This table holds the minimum direct gap and volume per atom of 10 crystals of two elements. The numbers come from LDA calculations run in SIESTA 5.4.2. The mean atomic mass does not come from the calculations. You can get it from the formula alone.

```
crystal    structure  mean atomic mass (u)  minimum direct gap (eV)  volume per atom (Å³)
SiC3           P-4m2                    16                      1.8                   7.9
TiO2            Pbca                    27                      2.2                  10.4
MoO3          P2_1/m                    36                      2.2                  11.8
ZrO2        I4_1/amd                    41                      4.0                  14.0
TiO2          P3_221                    27                      3.5                  19.2
WSe2             R3m                   114                      1.7                  19.6
Si9Ge            R3m                    33                      1.3                  20.2
ZrSe2         Pca2_1                    83                      0.7                  22.3
ZnSb            Pbca                    94                      0.5                  22.9
CdTe     zinc blende                   120                      0.7                  33.2
```

As a rule, a higher mean atomic mass comes with a larger volume per atom. There may be exceptions. The trend is not strict. For MoO3 the mean atomic mass is 36 u, for TiO2 (P3_221) it is 27 u. So MoO3 has the higher mean atomic mass. But the volume per atom of MoO3 (11.8 Å³) is smaller than that of TiO2 (P3_221) (19.2 Å³).

The mean volume per atom is 13.8 Å³ for the 4 crystals that contain oxygen. It is 21.0 Å³ for the remaining crystals. SiC3 has the smallest volume per atom of all entries. CdTe has the largest volume per atom.